Computed density of states near the Fermi level and maximum atomic spin moment of crystals of space group P3m1

Below are the density of states near the Fermi level and maximum atomic spin moment of 11 crystals of space group P3m1. None of these numbers are measured. They come from LAK calculations done in VASP. Before these calculations, the structures had been relaxed with a different method, PBEsol. The mean atomic mass column comes from the chemical formula alone, not from the calculations.

| crystal | DOS within 0.2 eV of the Fermi level (states/eV per atom) | mean atomic mass (u) | max. spin moment of an atom (μB) |
|---|---|---|---|
| EuZn2BiP | 0.147 | 105 | 6.460 |
| EuZn2SbP | 0.191 | 87 | 6.452 |
| EuZn2AsP | 0.339 | 78 | 6.447 |
| MnCoRu2Ge2 | 0.404 | 77 | 3.568 |
| Co2NiRu | 0.882 | 69 | 1.959 |
| MnFe2CoGe2 | 0.548 | 62 | 3.122 |
| FeCo2Ni | 0.483 | 58 | 2.777 |
| Co2Ni2SiGe | 0.450 | 56 | 1.360 |
| EuSiCO | 0.793 | 52 | 6.067 |
| LaTiO3 | 0.391 | 47 | 0.895 |
| Al4CoCu3 | 0.350 | 45 | 1.738 |

If you compare mean atomic masses and maximum atomic spin moments, the crystals with the higher mean atomic masses mostly also have the larger maximum atomic spin moments. An example that does not fit is Co2NiRu against EuSiCO: 69 u against 52 u in mean atomic mass, but 1.959 μB against 6.067 μB in maximum atomic spin moment, so the maximum atomic spin moment of Co2NiRu is smaller. The maximum atomic spin moment increases step by step along EuZn2AsP 6.447 μB, EuZn2SbP 6.452 μB, EuZn2BiP 6.460 μB, where one element goes down the group.